The values below are calculated, not measured. They give the density of states near the Fermi level and maximum atomic spin moment of 11 crystals of space group P4/mmm, from r2SCAN runs in VASP 6.6.1.

```
crystal     DOS within 0.2 eV of the Fermi level (states/eV per atom)  max. spin moment of an atom (μB)
MnFe2CoPt2                                                       0.39                             4.057
Mn2CoNi                                                          0.53                             3.476
FePd3                                                            0.66                             3.319
Mn4Al5Co                                                         0.46                             2.834
TiCrN2                                                           0.31                             2.674
BaSrCo2O6                                                        0.61                             2.312
ZrNbV2N4                                                         0.50                             1.882
Sr2ZrRuO6                                                        0.20                             1.563
Sr2RuSnO6                                                        0.19                             1.460
Sr2TiVO6                                                         0.18                             0.982
TaRuPb2O6                                                        0.21                             0.767
```

In most cases, a crystal with a higher density of states near the Fermi level also has a larger maximum atomic spin moment. This is a tendency, not a law. MnFe2CoPt2 and BaSrCo2O6 are a counterexample. With 0.61 states/eV per atom against 0.39 states/eV per atom, BaSrCo2O6 has the higher density of states near the Fermi level. But its maximum atomic spin moment is smaller: 2.312 μB, against 4.057 μB for MnFe2CoPt2. Split the table in two. The 3 crystals that contain ruthenium have a mean density of states near the Fermi level of 0.20 states/eV per atom. The remaining ones average 0.46 states/eV per atom. Some of these crystals exist only on paper. Calculations like these do not show which ones can be made.